Calculated shear modulus, minimum optical phonon frequency, transverse speed of sound and bulk modulus for crystals of space group R3m

The numbers below are calculated, not measured. They give shear modulus, minimum optical phonon frequency, transverse speed of sound and bulk modulus for 16 crystals of space group R3m, from PET-OMat-S+D3(BJ) runs in UPET 0.3.1.

<table>
<tr><th>crystal</th><th>shear modulus (GPa)</th><th>min. optical phonon at Γ (cm⁻¹)</th><th>transverse speed of sound (km/s)</th><th>bulk modulus (GPa)</th></tr>
<tr><td>ScAlIn2N4</td><td>115.40</td><td>102</td><td>4.2</td><td>193.9</td></tr>
<tr><td>Sc2GaIn2N5</td><td>98.13</td><td>75</td><td>3.8</td><td>188.1</td></tr>
<tr><td>Ga3In2N5</td><td>78.96</td><td>61</td><td>3.5</td><td>148.1</td></tr>
<tr><td>Al2PN</td><td>61.23</td><td>161</td><td>4.7</td><td>116.5</td></tr>
<tr><td>Al2Ga2BP5</td><td>52.10</td><td>61</td><td>4.0</td><td>95.1</td></tr>
<tr><td>AlGa4P5</td><td>50.11</td><td>56</td><td>3.6</td><td>83.3</td></tr>
<tr><td>AlGa4As3P2</td><td>42.41</td><td>44</td><td>3.1</td><td>73.1</td></tr>
<tr><td>GaAlAs2</td><td>39.91</td><td>60</td><td>3.0</td><td>69.8</td></tr>
<tr><td>Ga4In3P7</td><td>37.74</td><td>34</td><td>2.9</td><td>72.4</td></tr>
<tr><td>Si3Ge6Sn5</td><td>32.86</td><td>28</td><td>2.6</td><td>50.8</td></tr>
<tr><td>Ga4In3As7</td><td>29.12</td><td>25</td><td>2.3</td><td>59.5</td></tr>
<tr><td>In4As3P</td><td>26.58</td><td>34</td><td>2.2</td><td>55.5</td></tr>
<tr><td>Ga4In3Sb7</td><td>21.01</td><td>20</td><td>1.9</td><td>43.4</td></tr>
<tr><td>MgZn2Cd2Te5</td><td>14.40</td><td>20</td><td>1.6</td><td>42.2</td></tr>
<tr><td>LiInTe2</td><td>9.47</td><td>26</td><td>1.4</td><td>25.5</td></tr>
<tr><td>Mg2AsI</td><td>9.42</td><td>41</td><td>1.7</td><td>25.6</td></tr>
</table>

There is a rough trend. A higher bulk modulus mostly comes with a higher shear modulus. GaAlAs2 and Ga4In3P7 are a counterexample. With 72.4 GPa against 69.8 GPa, Ga4In3P7 has the higher bulk modulus. But its shear modulus is lower: 37.74 GPa, against 39.91 GPa for GaAlAs2. The mean shear modulus is 88.43 GPa for the 4 crystals that contain nitrogen. For all others it is 30.43 GPa.